## Computed mean nearest-neighbour distance, density and formation energy for crystals of space group P2_1/m

We calculated the mean nearest-neighbour distance, density and formation energy of 15 crystals of space group P2_1/m with MACE-MPA-0, using MACE 0.3.16, and the results are given below.

```json
[
  {"crystal": "TiW", "mean nearest-neighbour distance (Å)": 2.7280, "density (g/cm³)": 11.887, "formation energy (eV/atom)": -0.02},
  {"crystal": "Hf2NiPtSi2", "mean nearest-neighbour distance (Å)": 2.4998, "density (g/cm³)": 11.866, "formation energy (eV/atom)": -0.99},
  {"crystal": "CoNiRu", "mean nearest-neighbour distance (Å)": 2.5327, "density (g/cm³)": 10.014, "formation energy (eV/atom)": 0.14},
  {"crystal": "Ni3IrGe4", "mean nearest-neighbour distance (Å)": 2.3935, "density (g/cm³)": 9.517, "formation energy (eV/atom)": -0.31},
  {"crystal": "Ni3PtGe4", "mean nearest-neighbour distance (Å)": 2.3988, "density (g/cm³)": 9.412, "formation energy (eV/atom)": -0.34},
  {"crystal": "Zr2NiPtSi2", "mean nearest-neighbour distance (Å)": 2.5159, "density (g/cm³)": 8.578, "formation energy (eV/atom)": -1.04},
  {"crystal": "Ti2NiPtSi2", "mean nearest-neighbour distance (Å)": 2.4227, "density (g/cm³)": 7.925, "formation energy (eV/atom)": -0.93},
  {"crystal": "Zr2CoP", "mean nearest-neighbour distance (Å)": 2.5008, "density (g/cm³)": 6.827, "formation energy (eV/atom)": -0.95},
  {"crystal": "MgCuO2", "mean nearest-neighbour distance (Å)": 2.0036, "density (g/cm³)": 4.758, "formation energy (eV/atom)": -1.70},
  {"crystal": "LaScO3", "mean nearest-neighbour distance (Å)": 2.1044, "density (g/cm³)": 4.732, "formation energy (eV/atom)": -3.64},
  {"crystal": "TiMoS3", "mean nearest-neighbour distance (Å)": 2.4064, "density (g/cm³)": 4.695, "formation energy (eV/atom)": -1.08},
  {"crystal": "MnMoS3", "mean nearest-neighbour distance (Å)": 2.3415, "density (g/cm³)": 4.658, "formation energy (eV/atom)": -0.64},
  {"crystal": "Si2GeSb4", "mean nearest-neighbour distance (Å)": 2.6664, "density (g/cm³)": 4.507, "formation energy (eV/atom)": 0.35},
  {"crystal": "Na2SiSnCO7", "mean nearest-neighbour distance (Å)": 1.6652, "density (g/cm³)": 3.161, "formation energy (eV/atom)": -2.13},
  {"crystal": "CsPH2O4", "mean nearest-neighbour distance (Å)": 1.4840, "density (g/cm³)": 3.103, "formation energy (eV/atom)": -2.01}
]
```

The lowest formation energy in the table belonged to LaScO3 (−3.64 eV/atom), the highest to Si2GeSb4 (0.35 eV/atom). Where the formation energy was higher, the mean nearest-neighbour distance was usually larger too. A counterexample was Ni3IrGe4 compared with Zr2NiPtSi2. Its formation energy of −0.31 eV/atom exceeded the −1.04 eV/atom of Zr2NiPtSi2, but its mean nearest-neighbour distance of 2.3935 Å was smaller than the 2.5159 Å of Zr2NiPtSi2. For Ti2NiPtSi2 −0.93 eV/atom, Zr2NiPtSi2 −1.04 eV/atom, Hf2NiPtSi2 −0.99 eV/atom, the formation energy did not follow the step down the group in a consistent way.